Computed band gap and electron affinity, films with (110) faces

For 11 films with (110) faces, the band gap and electron affinity below were calculated with SCAN in VASP 6.6.1. Before these calculations, the crystal structures were relaxed with r2SCAN.

```
crystal       crystal structure             film  band gap (eV)  electron affinity (eV)
SrS(110)              rock salt            4.2 Å          3.159                   1.636
SrTe(110)             rock salt           11.9 Å          1.774                   2.424
NbN(110)                 I4_1md            7.1 Å          0.189                   2.602
SiC(110)            zinc blende  9.2 Å, H-capped          2.398                   2.872
Mg2C(110)          antifluorite           15.3 Å          0.854                   3.253
SiGeO4(110)              C222_1           15.0 Å          4.948                   3.688
TlI(110)              CsCl type           14.9 Å          2.058                   3.725
SiO2(110)                C222_1           13.2 Å          2.276                   4.314
ZnSnAs2(110)              I-42d            6.2 Å          0.200                   4.896
AlSb(110)           zinc blende            6.6 Å          0.219                   4.912
GeO2(110)                 I-42d            7.2 Å          2.836                   5.602
```

The largest band gap belongs to SiGeO4(110), at 4.948 eV, and the smallest band gap to NbN(110), at 0.189 eV. Across this table, electron affinity and band gap vary without a clear connection.